### Calculated band gap, maximum zone-centre phonon frequency without LO shift, mean nearest-neighbour distance and minimum optical phonon frequency for crystals that contain aluminium

For 13 crystals that contain aluminium, band gap, maximum zone-centre phonon frequency without LO shift, mean nearest-neighbour distance and minimum optical phonon frequency were computed at the r2SCAN+D3(BJ)-ATM level with the unnamed code, as listed below.

| crystal | band gap (eV) | max. phonon at Γ, no LO shift (cm⁻¹) | mean nearest-neighbour distance (Å) | min. optical phonon at Γ (cm⁻¹) |
|---|---|---|---|---|
| LiAl3 (Cu3Au type) | 0.00 | 385.8 | 2.8137 | 231.67 |
| AlGaSe5 (I-4) | 1.96 | 386.1 | 2.4528 | 93.12 |
| GaAl3As4 (Amm2) | 1.61 | 391.1 | 2.4475 | 69.20 |
| AlP (wurtzite) | 2.29 | 443.6 | 2.3624 | 110.19 |
| ScAlO3 (R3c) | 5.27 | 727.1 | 1.9064 | 243.40 |
| Ti2AlCuO6 (R3) | 1.12 | 733.0 | 1.8961 | 88.32 |
| AlGaAu2O4 (R-3m) | 0.55 | 741.3 | 1.9907 | 54.70 |
| AlN (wurtzite) | 4.94 | 744.6 | 1.8837 | 249.44 |
| Al5InN6 (P31m) | 3.65 | 782.1 | 1.9008 | 177.43 |
| Ba2TaAlO6 (Fm-3m) | 4.15 | 788.7 | 2.1434 | 142.06 |
| AlGaO3 (C2/m) | 4.28 | 811.6 | 1.7982 | 131.93 |
| AlCuO2 (P6_3/mmc) | 2.29 | 868.6 | 1.8678 | 76.21 |
| Al4B4As3PN4 (P-6m2) | 0.40 | 1021.4 | 1.8437 | 27.19 |

LiAl3 has the largest mean nearest-neighbour distance in the table, 2.8137 Å, and AlGaO3 the smallest, 1.7982 Å. As a rule, the entries with larger mean nearest-neighbour distances show lower maximum zone-centre phonon frequencies without LO shift. Ba2TaAlO6 and Ti2AlCuO6 go against this: Ba2TaAlO6 has the larger mean nearest-neighbour distance (2.1434 Å against 1.8961 Å), yet its maximum zone-centre phonon frequency without LO shift is higher, 788.7 cm⁻¹ against 733.0 cm⁻¹.